Collected here are 8 crystals that contain selenium together with their mean nearest-neighbour distance and formation energy, as calculated in VASP 6.6.1 with PBEsol.

```
crystal,structure,mean nearest-neighbour distance (Å),formation energy (eV/atom)
Ca3NiReSe7,I4mm,2.57,-0.826
Y2Nb2SeSN4,P-6m2,2.20,-1.454
Mg2InAgSe4,I-42m,2.58,-0.788
ZnPbTeSe,P3m1,2.66,-0.312
SrSn2PbSe6,P4/mmm,2.82,-0.380
SnPb3Te2Se2,Pm,3.01,-0.419
ZnPb2TeSe2,I4/mmm,2.80,-0.372
Li2NbBiSe6,R-3,2.60,-0.504
```

Crystals with a higher formation energy tend to have a larger mean nearest-neighbour distance as well. One exception is ZnPbTeSe, which has a higher formation energy than SnPb3Te2Se2 (-0.312 eV/atom against -0.419 eV/atom) but a smaller mean nearest-neighbour distance (2.66 Å against 3.01 Å). A mean formation energy of -0.371 eV/atom belongs to the 4 crystals that contain lead, and one of -0.893 eV/atom to all the others.